The density, density of states near the Fermi level and mean nearest-neighbour distance below were calculated for 6 crystals of space group Imm2 with GFN1-xTB, using tblite.

```
crystal,density (g/cm³),DOS within 0.2 eV of the Fermi level (states/eV per atom),mean nearest-neighbour distance (Å)
B4AsN3,3.22,0.133,1.5341
B3SbN4,3.26,0.314,1.4603
Si4Ge4SnC,4.26,0.100,2.3312
SiGe8C,4.78,0.057,2.3897
GeC,4.83,0.237,1.8516
Si4Ge2PbC3,4.88,0.177,2.0682
```

Density of states near the Fermi level and mean nearest-neighbour distance mostly run opposite: a higher density of states near the Fermi level usually comes with a smaller mean nearest-neighbour distance. GeC goes against this: its density of states near the Fermi level is higher than that of B4AsN3 (0.237 states/eV per atom against 0.133 states/eV per atom), yet its mean nearest-neighbour distance is larger (1.8516 Å against 1.5341 Å). The mean nearest-neighbour distance ranges from 1.4603 Å for B3SbN4 to 2.3897 Å for SiGe8C.